## Maximum atomic spin moments of crystals that contain sodium

For 6 crystals that contain sodium, the table gives the maximum atomic spin moments as calculated with r2SCAN using VASP 6.6.1. All structures come from an earlier relaxation with PBE+U. The mean atomic mass is not a calculated result but follows from the formula.

```
crystal     structure  max. spin moment of an atom (μB)  mean atomic mass (u)
BaNaFeF6        P-31c                              4.29                  36.7
NaNiCuO2         Pnma                              1.09                  35.4
Na3Cr2SbO6       C2/m                              3.67                  32.6
Na2Ni2O3       P2_1/c                              1.55                  30.2
Na4V7NiO16         Pm                              1.75                  27.3
Na2MgCoF6      P4/mmm                              2.70                  24.3
```

At 4.29 μB, the maximum atomic spin moment of BaNaFeF6 is the largest in the table. That of NaNiCuO2, at 1.09 μB, is the smallest. Sorting the table by maximum atomic spin moment leaves the mean atomic mass without a clear pattern.